Overview of density and volume per atom in crystals of two elements

The table lists the density and volume per atom of 11 crystals of two elements, calculated with optB88-vdW in SIESTA. Mean atomic masses are taken from the formulas, while all other values are calculated.

| crystal | mean atomic mass (u) | density (g/cm³) | volume per atom (Å³) |
|---|---|---|---|
| Pt3Pb (Cu3Au type) | 198 | 18.41 | 17.87 |
| ZrHg3 (Cu3Au type) | 173 | 13.84 | 20.79 |
| WSi (Cmmm) | 106 | 11.82 | 14.89 |
| CoRu (R-3m) | 80 | 10.68 | 12.44 |
| NbN (WC type) | 53 | 8.05 | 11.03 |
| Zr2Ni (I4/mcm) | 80 | 7.35 | 18.15 |
| CuO (I4/mmm) | 40 | 6.94 | 9.52 |
| Sn3N4 (I-43d) | 59 | 6.42 | 15.24 |
| ZrS (P4/nmm) | 62 | 5.65 | 18.12 |
| Se2C (Pa-3) | 57 | 3.17 | 29.67 |
| Si3P4 (P6_3/m) | 30 | 2.20 | 22.44 |

As a tendency, the density grows with the mean atomic mass across these crystals. Against this tendency, ZrS combines a higher mean atomic mass than NbN (62 u against 53 u) with a density that is lower (5.65 g/cm³ against 8.05 g/cm³). Density is mean atomic mass divided by volume per atom. For ZrS the volume per atom is 18.12 Å³, for NbN it is 11.03 Å³. This larger volume more than offsets the heavier atoms of ZrS, which makes ZrS the less dense crystal. The highest density in the table belongs to Pt3Pb (18.41 g/cm³), the lowest to Si3P4 (2.20 g/cm³).